Computed distance to the site's neighbours and change in volume per atom of point defects in crystals that contain arsenic

Here we gather the calculated distance to the site's neighbours and change in volume per atom of 10 point defects in crystals that contain arsenic. Every value was obtained with GFN1-xTB using tblite.

| crystal | crystal structure | defect | mean distance to neighbours (Å) | change in volume (%) |
|---|---|---|---|---|
| GaB5As6 | Cm | Ge-doped, cell of 36 atoms | 2.0726 | 0.3 |
| Al2Ga2As3P | P3m1 | 8.33% Te | 2.6614 | 3.0 |
| AlIn2AsP2 | P3m1 | Te-doped, cell of 24 atoms | 2.8413 | 2.1 |
| InAs | wurtzite | N-doped, cell of 36 atoms | 2.2826 | -3.3 |
| Al5GaAs3P3 | P3m1 | 8.33% S | 2.4304 | 1.0 |
| In2AsP | P-4m2 | Se-doped, cell of 24 atoms | 2.6946 | 2.0 |
| AlGaAsP | Pmm2 | Hg-doped, cell of 32 atoms | 2.6632 | 1.6 |
| GaAs | zinc blende | 6.25% Ge | 2.6059 | 0.8 |
| Al4Ga3As7 | R3m | Zn-doped, cell of 42 atoms | 2.5326 | 0.0 |
| Al4As3P | Pmm2 | Cd-doped, cell of 32 atoms | 2.6810 | 2.0 |

On the whole, the change in volume per atom and the distance to the site's neighbours rise together: where the change in volume per atom is larger, the distance to the site's neighbours is mostly larger too, with some exceptions. Al2Ga2As3P with 8.33% Te and Se-doped In2AsP run against this tendency. Al2Ga2As3P with 8.33% Te has the larger change in volume per atom (3.0 % against 2.0 %), while its distance to the site's neighbours of 2.6614 Å is smaller than the 2.6946 Å of Se-doped In2AsP. Al2Ga2As3P with 8.33% Te stands out with a change in volume per atom of 3.0 %, the largest in the table, while the change in volume per atom of N-doped InAs, at -3.3 %, is the smallest.